In the table that follows, 16 point defects in crystals that contain cobalt are listed together with their density of states near the Fermi level and maximum atomic spin moment, as calculated with r2SCAN in the unnamed code. The structures used here had previously been relaxed with PBEsol.

```
crystal      crystal structure                                                                defect  DOS within 0.4 eV of the Fermi level (states/eV per atom)  max. spin moment of an atom (μB)
CoNi3Si4                    Pm                     Co-on-Si antisite (site 1 of 4), cell of 32 atoms                                                      0.321                              1.89
FeCoB2                   I-4m2                                                                25% Cu                                                      0.392                              1.52
Fe6CoPt                   R-3m                                   Fe-on-Pt antisite, cell of 32 atoms                                                      0.412                              2.98
LaCoSi                  P4/nmm                                   Si-on-Co antisite, cell of 24 atoms                                                      0.519                              0.76
CoO                       R-3m                                            Ga-doped, cell of 28 atoms                                                      0.555                              2.47
Fe8Co3Ni                 Pm-3m                                   Fe-on-Co antisite, cell of 24 atoms                                                      0.585                              2.99
Fe2Co3Ni2Pt               Pmmm                                                              12.5% Mn                                                      0.656                              3.54
Mn3Fe3Co2                P-4m2                                            Ag-doped, cell of 32 atoms                                                      0.690                              3.28
FeCoNi                    I4mm                                            Al-doped, cell of 27 atoms                                                      0.721                              2.86
MnFe6Co                   Amm2                     Co-on-Fe antisite (site 4 of 4), cell of 32 atoms                                                      0.734                              2.71
Co3W                  P6_3/mmc                                           W vacancy, cell of 23 atoms                                                      0.767                              1.34
FeCo3Ni3Pt               P-4m2                                            Cu-doped, cell of 32 atoms                                                      0.772                              2.99
Co                         hcp                                                              2.78% Zn                                                      0.810                              1.84
CoNiCu                    P3m1                                   Co-on-Ni antisite, cell of 27 atoms                                                      0.835                              1.98
CoRh                   WC type  Rh vacancy, +2% biaxial strain in the (0001) plane, cell of 35 atoms                                                      0.875                              2.18
Co3Ir                    P-6m2                  Co vacancy (next to 9 Co and 3 Ir), cell of 35 atoms                                                      0.897                              2.02
```

The density of states near the Fermi level ranges from 0.321 states/eV per atom for the Co-on-Si antisite in CoNi3Si4 to 0.897 states/eV per atom for the Co vacancy in Co3Ir. Within this set of crystals, the maximum atomic spin moment shows no evident dependence on the density of states near the Fermi level. The crystals the W vacancy in Co3W and Cu-doped FeCo3Ni3Pt have nearly the same density of states near the Fermi level (0.767 states/eV per atom and 0.772 states/eV per atom), yet their maximum atomic spin moments differ clearly (1.34 μB and 2.99 μB).